This table gathers calculated values of maximum shift of a host atom and outward shift of the neighbours for 19 point defects in crystals that contain silicon. The calculations used GFN1-xTB and were run in tblite.

```
crystal    crystal structure                                                                                          defect  max. shift of a host atom (Å)  mean outward shift of neighbours (Å)
Si5Sn                   P2/m                                                                    Sn vacancy, cell of 23 atoms                          1.248                                  -0.6
Si7Sn                  P-4m2                                               Sn-on-Si antisite (site 2 of 4), cell of 32 atoms                          0.436                                   0.2
Si5Ge4Sn3               P3m1                                               Ge-on-Sn antisite (site 3 of 3), cell of 36 atoms                          0.162                                  -0.2
Si3Ge6Sn                 R3m                                               Sn-on-Ge antisite (site 6 of 6), cell of 30 atoms                          0.191                                   0.1
Si3Ge                   Amm2  Ge-on-Si antisite (next to 4 Si), +0.75% biaxial strain in the (11-20) plane, cell of 32 atoms                          0.066                                   0.1
TaSi4C5                 P3m1                                                C-on-Si antisite (site 3 of 4), cell of 40 atoms                          0.285                                  -0.3
Si3Ge3Sn2               P3m1                                              Si-on-Ge antisite (next to 4 Sn), cell of 32 atoms                          0.167                                   0.0
Si2Ge3Sn                P3m1                                               Ge-on-Si antisite (site 1 of 2), cell of 24 atoms                          0.062                                   0.0
Si3Ge7                   R3m                                                      Ge vacancy (site 7 of 7), cell of 29 atoms                          0.171                                  -0.1
Si7Ge3Sn2               P3m1                                               Ge-on-Si antisite (site 7 of 7), cell of 36 atoms                          0.076                                   0.0
SiGe11                  P3m1                                              Si-on-Ge antisite (site 8 of 11), cell of 48 atoms                          0.030                                   0.0
Si5Ge7                    Cm                                                      Ge vacancy (site 7 of 7), cell of 23 atoms                          0.145                                   0.0
Si4Ge3Sn                 R3m                                                      Si vacancy (site 3 of 4), cell of 31 atoms                          0.710                                  -0.7
Si4Ge5Sn                 R3m                                                      Ge vacancy (site 2 of 5), cell of 29 atoms                          2.303                                  -0.6
Si4Sn                     Cm                                                      Sn vacancy (site 1 of 2), cell of 29 atoms                          0.821                                  -0.7
Si3Ge5Sn2               Imm2                                               Sn-on-Ge antisite (site 3 of 3), cell of 30 atoms                          0.176                                   0.2
SiGe2Sn                 P3m1                                            Ge vacancy (next to 3 Ge and 1 Sn), cell of 31 atoms                          0.606                                  -0.2
Si5Sn3                   R3m                                                      Si vacancy (site 2 of 5), cell of 31 atoms                          0.628                                  -0.6
Si4Ge3C                P-43m                                                              C-on-Ge antisite, cell of 32 atoms                          0.384                                  -0.4
```

The outward shift of the neighbours and the maximum shift of a host atom broadly move in opposite directions: where the outward shift of the neighbours is larger, the maximum shift of a host atom is mostly smaller. For the Sn-on-Si antisite in Si7Sn and the Ge-on-Sn antisite in Si5Ge4Sn3 the pattern is reversed: the Sn-on-Si antisite in Si7Sn leads in outward shift of the neighbours (0.2 Å against -0.2 Å), yet its maximum shift of a host atom is larger (0.436 Å against 0.162 Å). Another counterexample comes from the Sn-on-Ge antisite in Si3Ge5Sn2 and the Ge-on-Si antisite in Si2Ge3Sn. Although the Sn-on-Ge antisite in Si3Ge5Sn2 shows the larger outward shift of the neighbours of the two, at 0.2 Å against 0.0 Å, its maximum shift of a host atom is larger, with 0.176 Å for the Sn-on-Ge antisite in Si3Ge5Sn2 and 0.062 Å for the Ge-on-Si antisite in Si2Ge3Sn. The Ge vacancy in Si4Ge5Sn shows the largest maximum shift of a host atom in the table, at 2.303 Å, while the Si-on-Ge antisite in SiGe11 shows the smallest, at 0.030 Å.